**Calculated defect formation energy and density of states near the Fermi level for point defects in crystals that contain gallium**

We run PBEsol calculations in VASP on 15 point defects in crystals that contain gallium and collect their defect formation energy and density of states near the Fermi level in the table below.

```
crystal,crystal structure,defect,defect formation energy (eV),DOS within 0.4 eV of the Fermi level (states/eV per atom)
Al2Ga2AsN3,Pm,"Al vacancy (3-fold site), cell of 31 atoms",2.86,0.16
GaRu,P4/mmm,"Ru-on-Ga antisite, −1.5% biaxial strain in the (001) plane, cell of 32 atoms",2.36,0.89
SrAl2Ga2,Imm2,"Sr-on-Al antisite (5-fold site), cell of 25 atoms",1.81,0.27
AlGa7Au4,Amm2,"Au vacancy (next to 2 Al and 6 Ga), cell of 23 atoms",1.80,0.34
GaIn4Sb5,R3m,"Sb interstitial, cell of 31 atoms",1.79,0.11
AlGaPN,Pmm2,"Al interstitial, cell of 33 atoms",1.66,0.11
Ga2GeTe4,–,"Ga vacancy (site 1 of 2), sheet, cell of 27 atoms",1.42,0.44
Ca2GaSn,Amm2,"Ga vacancy, cell of 27 atoms",1.38,0.44
Ga2InB2Sb5,R3m,"Cu interstitial, cell of 31 atoms",1.22,0.22
Ga2InBi2Sb,P3m1,"Bi-on-In antisite, cell of 24 atoms",1.03,0.17
Mg14GaMo,Amm2,"Mg vacancy (site 4 of 7), cell of 31 atoms",0.81,0.55
NaGa4,I4/mmm,"Na vacancy, cell of 24 atoms",0.59,0.26
Ga3Pt5,Cmmm,"Pt vacancy (next to 6 Ga and 6 Pt), cell of 31 atoms",0.38,0.32
GaP,rock salt,"Li interstitial, cell of 33 atoms",-0.29,0.41
LaGa2,P6/mmm,"N interstitial, cell of 25 atoms",-1.04,0.46
```

The defect formation energy runs from -1.04 eV for the N interstitial in LaGa2 up to 2.86 eV for the Al vacancy in Al2Ga2AsN3. If we plot defect formation energy against density of states near the Fermi level for these crystals, we get no clear pattern. We get a mean defect formation energy of 2.03 eV for the 4 crystals that contain aluminium and 0.88 eV for all the others. Each defect is neutral, and we count its energy with atoms going to or coming from the pure elements.